In this example we look at 13 crystals of space group R-3m. For each of them the table gives the mean nearest-neighbour distance, minimum optical phonon frequency, minimum direct gap and shear modulus, all calculated with LDA using GPAW.

| crystal | mean nearest-neighbour distance (Å) | min. optical phonon at Γ (cm⁻¹) | minimum direct gap (eV) | shear modulus (GPa) |
|---|---|---|---|---|
| NaYF4 | 2.2102 | 110.35 | 6.8 | 37.9 |
| NaInF4 | 2.1434 | 120.75 | 4.5 | 32.4 |
| KScO2 | 2.2468 | 135.27 | 4.0 | 74.6 |
| NaTlF4 | 2.1959 | 105.58 | 3.2 | 28.3 |
| LiAlS2 | 2.4406 | 198.07 | 3.0 | 52.1 |
| NaYS2 | 2.7337 | 136.74 | 2.9 | 34.8 |
| LiAlSe2 | 2.5793 | 111.22 | 2.0 | 42.1 |
| LiYTe2 | 2.9656 | 96.64 | 1.9 | 23.7 |
| RbScSe2 | 2.8406 | 82.11 | 1.9 | 29.3 |
| AlAuO2 | 1.9573 | 118.54 | 1.8 | 79.0 |
| CsBiS2 | 2.9609 | 45.93 | 1.5 | 24.4 |
| Mg2PI | 2.7030 | 23.66 | 1.4 | 28.7 |
| Ba2PI | 3.2570 | 63.10 | 1.0 | 16.9 |

There is a clear trend between the shear modulus and the minimum optical phonon frequency. On the whole, the crystals with a higher shear modulus also show a higher minimum optical phonon frequency. An exception can be found in AlAuO2 and NaYS2. With 79.0 GPa, AlAuO2 has a higher shear modulus than NaYS2 with 34.8 GPa, yet its minimum optical phonon frequency (118.54 cm⁻¹) is lower than the minimum optical phonon frequency of NaYS2 (136.74 cm⁻¹). We see the same kind of exception when we compare Mg2PI with LiYTe2. The shear modulus of Mg2PI is higher, 28.7 GPa rather than 23.7 GPa, but its minimum optical phonon frequency is lower, with 23.66 cm⁻¹ for Mg2PI and 96.64 cm⁻¹ for LiYTe2. The mean shear modulus is 57.7 GPa for the 3 crystals that contain aluminium and 33.1 GPa for the crystals that remain. If we sort the table by shear modulus, AlAuO2 comes out on top with 79.0 GPa, and Ba2PI sits at the bottom with 16.9 GPa.